The table lists the maximum atomic spin moment and maximum gap near the Fermi level of 9 point defects in crystals that contain gallium, as calculated with HSE03 in VASP 6.6.1. The geometries used here come from a relaxation carried out beforehand with PBEsol.

```
crystal     crystal structure                                                                   defect  max. spin moment of an atom (μB)  max. gap near the Fermi level (eV)
Ga2O3                    R-3c                                               Zn-doped, cell of 40 atoms                               0.1                                 3.7
Al5GaN6                  P3m1                                                C-doped, cell of 48 atoms                               0.3                                 3.6
ScGa2InO6               P-3m1                                               Zn-doped, cell of 30 atoms                               0.3                                 2.8
AlGaIn2O6               P-6m2                                             In vacancy, cell of 29 atoms                               0.4                                 2.5
Al2GaN3                  P3m1                                               Hg-doped, cell of 24 atoms                               0.2                                 2.0
AlGa5Se3S3                  –  Se-on-Ga antisite (next to 1 Al, 2 S and 1 Se), sheet, cell of 36 atoms                               0.2                                 1.9
AlGaCu2O4               P-3m1                                             Ga vacancy, cell of 31 atoms                               0.2                                 1.7
GaIn2As2P                Imm2                     As vacancy (next to 2 Ga and 2 In), cell of 29 atoms                               0.0                                 1.2
GaAgTe2                 I-42d                                               Se-doped, cell of 32 atoms                               0.3                                 0.5
```

The maximum gap near the Fermi level is largest for Zn-doped Ga2O3, at 3.7 eV, and smallest for Se-doped GaAgTe2, at 0.5 eV. No clear connection between the maximum gap near the Fermi level and the maximum atomic spin moment can be seen among these crystals.